Summary of density and minimum optical phonon frequency for crystals of space group Pmmm

All values in the table are calculated. They cover the density and minimum optical phonon frequency of 10 crystals of space group Pmmm and come from EAM runs in LAMMPS.

```
crystal    density (g/cm³)  min. optical phonon at Γ (cm⁻¹)
Al3Ni                4.179                              157
Fe2CoPd              9.232                              109
Co2NiPt             13.106                               99
Fe2CoCu              8.304                               92
Fe3Ni8Pt            10.252                               88
Fe2CoPt             12.718                               87
Fe2CoNi              8.373                               84
NiAg2Pd             10.449                               78
Fe2Ni3Au3           13.608                               75
FePd2Pt3            16.701                               28
```

The density ranges from 4.179 g/cm³ for Al3Ni to 16.701 g/cm³ for FePd2Pt3. In most cases a crystal with a higher density has a lower minimum optical phonon frequency.

Not every pair fits. Co2NiPt has a density of 13.106 g/cm³ and Fe2CoNi one of 8.373 g/cm³, yet the minimum optical phonon frequency of Co2NiPt (99 cm⁻¹) is higher than that of Fe2CoNi (84 cm⁻¹). Fe2CoPd and Fe2CoCu go against the tendency too. Although the density of Fe2CoPd (9.232 g/cm³) is higher than that of Fe2CoCu (8.304 g/cm³), the minimum optical phonon frequency of Fe2CoPd (109 cm⁻¹) is higher than that of Fe2CoCu (92 cm⁻¹). Of the crystals listed, 4 contain platinum. Their mean density is 13.194 g/cm³, compared with 9.024 g/cm³ for the rest.